For 9 crystals of space group P-3m1 that contain nitrogen, the density, lattice parameter a and formation energy were calculated with PET-MAD-S 1.6, using UPET. The results are given in the table below.

| crystal | density (g/cm³) | a (Å) | formation energy (eV/atom) |
|---|---|---|---|
| CaBe2N2 | 3.1 | 3.08 | -1.201 |
| Ti6CN5 | 5.3 | 3.01 | -1.851 |
| Zr2NbN3 | 7.5 | 3.24 | -1.696 |
| Zr2MoN3 | 7.7 | 3.28 | -1.393 |
| Nb2CN | 8.0 | 3.03 | -1.005 |
| HfTiVN3 | 8.9 | 3.08 | -1.696 |
| Hf3Mo3C2N4 | 11.0 | 3.07 | -0.609 |
| Ru3WN4 | 11.0 | 2.99 | 0.258 |
| HfRu2N3 | 11.5 | 3.23 | -0.360 |

Of all crystals listed, Zr2MoN3 has the largest lattice parameter a (3.28 Å), while Ru3WN4 has the smallest (2.99 Å). No clear connection between the lattice parameter a and the formation energy can be seen among these crystals. Although the lattice parameter a of Zr2NbN3 (3.24 Å) is close to that of HfRu2N3 (3.23 Å), their formation energy differs clearly: -1.696 eV/atom against -0.360 eV/atom.